The table below gives the maximum gap near the Fermi level, change in volume per atom and distance to the site's neighbours of 12 point defects in crystals that contain sulfur. All values were calculated with r2SCAN in VASP.

```
crystal      crystal structure                      defect  max. gap near the Fermi level (eV)  change in volume (%)  mean distance to neighbours (Å)
Mg2SeS                   P-4m2  Br-doped, cell of 32 atoms                               3.266                 1.251                             2.81
NaYS2                     R-3m                    14.3% Cd                               2.641                −0.787                             2.84
ZnS                     P6_3mc                     5.56% P                               2.420                 0.060                             2.31
CdS                zinc blende                      3.7% I                               1.494                 2.084                             2.98
TiSnS4                     I-4  In-doped, cell of 30 atoms                               1.390                 0.103                             2.47
BaCu2S2                 I4/mmm  Rb-doped, cell of 25 atoms                               1.133                 0.665                             3.32
Mg3HgSe2S2                P3m1                      25% As                               0.708                −0.036                             2.62
Pb6SeS5                   P2/m  In-doped, cell of 24 atoms                               0.573                −1.511                             2.80
CdCu2SnS4                I-42m                    12.5% Mg                               0.552                 2.596                             2.45
CrCuS2                     R3m  Sn-doped, cell of 28 atoms                               0.405                 3.157                             2.67
CdAg2SnSeS3                 Cm  Hg-doped, cell of 32 atoms                               0.273                 1.466                             2.62
Cd5Te2SeS2                 R3m  Br-doped, cell of 30 atoms                               0.209                 0.586                             2.93
```

Of the crystals in the table, Rb-doped BaCu2S2 has the largest distance to the site's neighbours (3.32 Å) and ZnS with 5.56% P the smallest (2.31 Å). In this table, the maximum gap near the Fermi level and the distance to the site's neighbours show no clear relation. The 3 crystals that contain tin have a mean distance to the site's neighbours of 2.51 Å. For the others, the mean is 2.81 Å.